## Summary of volume per atom and maximum zone-centre phonon frequency without LO shift in crystals of space group P-43m

Here we give calculated volume per atom and maximum zone-centre phonon frequency without LO shift for 13 crystals of space group P-43m. All values come from PBEsol runs in VASP.

| crystal | volume per atom (Å³) | max. phonon at Γ, no LO shift (cm⁻¹) |
|---|---|---|
| Hg3PbTe4 | 37.559 | 120.7 |
| NaAg3I4 | 35.715 | 163.6 |
| Zn4SeS3 | 19.998 | 310.2 |
| Ga4As3P | 22.018 | 336.4 |
| Ga4As3N | 19.365 | 434.7 |
| Si7Sn | 21.593 | 473.3 |
| Li3NbS4 | 27.146 | 482.9 |
| InB3Sb4 | 21.699 | 524.7 |
| Al4AsN3 | 13.031 | 578.1 |
| Cu4SO | 15.592 | 603.1 |
| Cu4NF | 13.445 | 697.8 |
| Si3C5 | 9.134 | 889.0 |
| Cu4HN | 10.605 | 1373.4 |

Of all entries, Hg3PbTe4 has the largest volume per atom, at 37.559 Å³, and Si3C5 the smallest, at 9.134 Å³. Crystals with a higher maximum zone-centre phonon frequency without LO shift tend to have a smaller volume per atom. Compare Li3NbS4 and Zn4SeS3: Li3NbS4 has the higher maximum zone-centre phonon frequency without LO shift, 482.9 cm⁻¹ against 310.2 cm⁻¹, yet its volume per atom of 27.146 Å³ is larger than the 19.998 Å³ found for Zn4SeS3. InB3Sb4 is another exception: its maximum zone-centre phonon frequency without LO shift of 524.7 cm⁻¹ is higher than the 434.7 cm⁻¹ of Ga4As3N, yet its volume per atom of 21.699 Å³ is larger than the 19.365 Å³ of Ga4As3N. Mean volume per atom: 13.214 Å³ for the 3 crystals that contain copper, 22.726 Å³ for the others.